# Calculated elastic constant C33, Poisson's ratio and elastic constant C44 of crystals of three elements

The table below collects the elastic constant C33, Poisson's ratio and elastic constant C44 of 9 crystals of three elements, all of which were calculated with r2SCAN in VASP.

| crystal | structure | C33 (GPa) | Poisson's ratio | C44 (GPa) |
|---|---|---|---|---|
| AlAgO2 | R-3m | 510 | 0.3384 | 16.98 |
| GaCuO2 | R-3m | 509 | 0.3336 | 30.91 |
| CuScO2 | R-3m | 394 | 0.3579 | 18.45 |
| Sc3InN4 | P4/mmm | 357 | 0.2153 | 155.24 |
| AlGa2N3 | I-4m2 | 289 | 0.2588 | 172.38 |
| Hf2SeN2 | P-3m1 | 287 | 0.2775 | 100.26 |
| CuAsN2 | I-42d | 247 | 0.3135 | 94.35 |
| InTlSe2 | I4/mcm | 80 | 0.2847 | 11.70 |
| Cd2TeSe | P3m1 | 75 | 0.3576 | 11.76 |

On the whole, crystals with a higher Poisson's ratio tend to have a lower elastic constant C44, although the tendency is not without exceptions. An exception can be seen in CuScO2 compared with InTlSe2, since CuScO2 has a higher Poisson's ratio (0.3579 as opposed to 0.2847) but a higher elastic constant C44 (18.45 GPa as opposed to 11.70 GPa).